Below are 9 crystals with the antifluorite structure. For each, the longitudinal speed of sound, mean nearest-neighbour distance and elastic constant C12 were calculated with PBEsol, using SIESTA.

| crystal | longitudinal speed of sound (km/s) | mean nearest-neighbour distance (Å) | C12 (GPa) |
|---|---|---|---|
| Mg2Si | 7.730 | 2.7501 | 26 |
| Al2Ni | 6.797 | 2.4482 | 81 |
| Al2Cu | 6.638 | 2.4945 | 69 |
| Mg2Ge | 5.997 | 2.7660 | 24 |
| Al2Ru | 5.782 | 2.5334 | 97 |
| In2Rh | 4.118 | 2.7338 | 87 |
| In2Pd | 3.857 | 2.7665 | 74 |
| Mg2Pb | 3.737 | 2.9704 | 27 |
| In2Cd | 2.674 | 2.9651 | 40 |

At the top of the range lies Mg2Pb, with a mean nearest-neighbour distance of 2.9704 Å. At the bottom lies Al2Ni, with 2.4482 Å. Crystals with a higher longitudinal speed of sound tend to have a smaller mean nearest-neighbour distance. The rule is not strict. Not every pair follows this. Mg2Si has a longitudinal speed of sound of 7.730 km/s, and Al2Cu one of 6.638 km/s. The mean nearest-neighbour distance of Mg2Si is larger, however, at 2.7501 Å compared with 2.4945 Å. Mg2Ge and In2Rh also run against the tendency. With 5.997 km/s, the longitudinal speed of sound of Mg2Ge is higher than the 4.118 km/s of In2Rh. The mean nearest-neighbour distance of Mg2Ge, at 2.7660 Å, is larger than that of In2Rh, at 2.7338 Å.